### A survey of films with (100) faces by calculated surface energy and mean nearest-neighbour distance

In what follows, 13 films with (100) faces are compared by their surface energy and mean nearest-neighbour distance, all calculated with MACE-MPA-0 in MACE.

| crystal | crystal structure | film | surface energy (J/m²) | mean nearest-neighbour distance (Å) |
|---|---|---|---|---|
| ZrGe(100) | Pnma | 3.5 Å | 1.8 | 2.6955 |
| Cu2PS4(100) | I-42m | 13.3 Å | 0.2 | 2.1150 |
| Sr2LiReO6(100) | I4/m | 11.0 Å | 0.9 | 1.9840 |
| Ag3Sn(100) | Pmmn | 7.3 Å | 0.6 | 2.9753 |
| LaTaSi2O8(100) | I-4m2 | 10.4 Å | 0.4 | 1.7427 |
| ZrTiO4(100) | Pmma | 9.7 Å | 0.7 | 1.9667 |
| LiIn4Cu(100) | I422 | 6.7 Å | 0.5 | 2.7475 |
| TiPdSi2(100) | Pmn2_1 | 5.9 Å | 1.3 | 2.5127 |
| Sr2CN2Cl2(100) | C2/m | 9.5 Å | 0.7 | 2.0526 |
| CoB(100) | Pnma | 12.7 Å | 2.6 | 1.9540 |
| Sb2Te3(100) | Immm | 8.6 Å | 0.2 | 2.9763 |
| TiO2(100) | P4_2/mnm | 4.6 Å | 0.6 | 1.8261 |
| ZnHgSe2(100) | Pna2_1 | 7.2 Å | 0.2 | 2.4856 |

Within this set, knowing the surface energy gives no clear indication of the mean nearest-neighbour distance. At the top of the range in mean nearest-neighbour distance stands Sb2Te3(100) with 2.9763 Å, while LaTaSi2O8(100), with 1.7427 Å, sits at the bottom.